**Films with (100) faces and their calculated density of states near the Fermi level and mean nearest-neighbour distance**

The following table holds 8 films with (100) faces. For each of them the density of states near the Fermi level and mean nearest-neighbour distance were calculated with PBE, and the program used was GPAW 26.7.0.

| crystal | crystal structure | film | DOS within 0.2 eV of the Fermi level (states/eV per atom) | mean nearest-neighbour distance (Å) |
|---|---|---|---|---|
| ZrGe(100) | Pnma | 3.5 Å | 0.88 | 2.67 |
| VW(100) | Cmmm | 7.7 Å | 1.50 | 2.57 |
| VO2(100) | rutile | 6.9 Å | 0.41 | 1.85 |
| TiPtSi2(100) | Pmn2_1 | 6.1 Å | 0.62 | 2.51 |
| MnP(100) | Pnma | 5.2 Å | 0.76 | 2.31 |
| Si2GeC(100) | Pmn2_1 | 5.2 Å | 0.45 | 2.01 |
| WMoSi4(100) | – | 8 Å, Si at the surface | 0.56 | 2.55 |
| MoSiGe(100) | Cmmm | 7.0 Å | 0.74 | 2.58 |

Of all the crystals in the table, ZrGe(100) has the largest mean nearest-neighbour distance, 2.67 Å, and VO2(100) the smallest, 1.85 Å. If we compare two crystals, the one with the larger mean nearest-neighbour distance will in most cases also have the higher density of states near the Fermi level. One exception: WMoSi4(100) has a larger mean nearest-neighbour distance than MnP(100) (2.55 Å against 2.31 Å), while its density of states near the Fermi level is lower (0.56 states/eV per atom against 0.76 states/eV per atom). With mean nearest-neighbour distances of 2.57 Å and 2.55 Å, VW(100) and WMoSi4(100) are almost alike in this respect, yet the density of states near the Fermi level is 1.50 states/eV per atom for the one and 0.56 states/eV per atom for the other.